# Computed density, minimum direct gap and mean nearest-neighbour distance of selected crystals that contain beryllium

The density, minimum direct gap and mean nearest-neighbour distance of 9 crystals that contain beryllium were obtained from PBE+D3 calculations performed with VASP 6.6.1 and are collected in the table.

```
crystal       structure  density (g/cm³)  minimum direct gap (eV)  mean nearest-neighbour distance (Å)
KBe2BO3F2          R-3c            2.358                     6.21                               1.6041
KBe2BO3F2           R32            2.357                     6.22                               1.6042
BeCl2              Ibam            1.923                     6.81                               2.0319
ZnBe3SeS3           R3m            3.424                     2.64                               2.1498
Be3CdSeS3           R3m            3.782                     0.94                               2.1722
BeSe        zinc blende            4.298                     4.37                               2.2266
BeCl2         CdI2 type            2.493                     6.25                               2.2602
Be3Cd3Se5S         P3m1            4.986                     0.96                               2.3267
BeCl2          fluorite            2.513                     2.06                               2.5788
```

The highest density in the table is found for Be3Cd3Se5S (4.986 g/cm³), and the lowest for BeCl2 (Ibam) (1.923 g/cm³). Crystals with a higher density tend to have a smaller minimum direct gap. A departure from this tendency is seen for BeSe and BeCl2 (fluorite). Although the density of BeSe (4.298 g/cm³) is higher than that of BeCl2 (fluorite) (2.513 g/cm³), its minimum direct gap is larger, at 4.37 eV against 2.06 eV. For BeCl2 (CdI2 type) and BeCl2 (fluorite), the density is nearly identical (2.493 g/cm³ and 2.513 g/cm³), but the minimum direct gap differs markedly (6.25 eV and 2.06 eV).